# Computed densities of states near the Fermi level for crystals of three elements

For 9 crystals of three elements, the table gives the densities of states near the Fermi level as calculated with vdW-DF-cx in VASP. Before these calculations, the crystal structures are relaxed with PBEsol. Unlike the other columns, the mean atomic mass comes directly from the formula rather than from the calculations.

```
crystal,structure,DOS within 0.2 eV of the Fermi level (states/eV per atom),mean atomic mass (u)
Ti2Si3Ge,C2,0.37,42.10
Cd4CuAs3,P-6m2,0.33,92.24
TiMoSi2,P2_1/m,0.55,50.00
Zn4CuAs3,P-6m2,0.29,68.73
VWN2,Amm2,0.48,65.70
Mg4CuAs3,P-6m2,0.16,48.19
AuPdSn8,C222,0.38,125.31
BaPd2As2,I4/mmm,0.43,100.00
CoPdGe2,P2_1,0.51,77.65
```

Of all crystals listed, TiMoSi2 shows the highest density of states near the Fermi level, at 0.55 states/eV per atom, while Mg4CuAs3 shows the lowest, at 0.16 states/eV per atom. Across the table, the mean atomic mass does not follow the density of states near the Fermi level in any clear way. Averaged over the 3 crystals that contain copper, the density of states near the Fermi level is 0.26 states/eV per atom, compared with 0.45 states/eV per atom for the rest.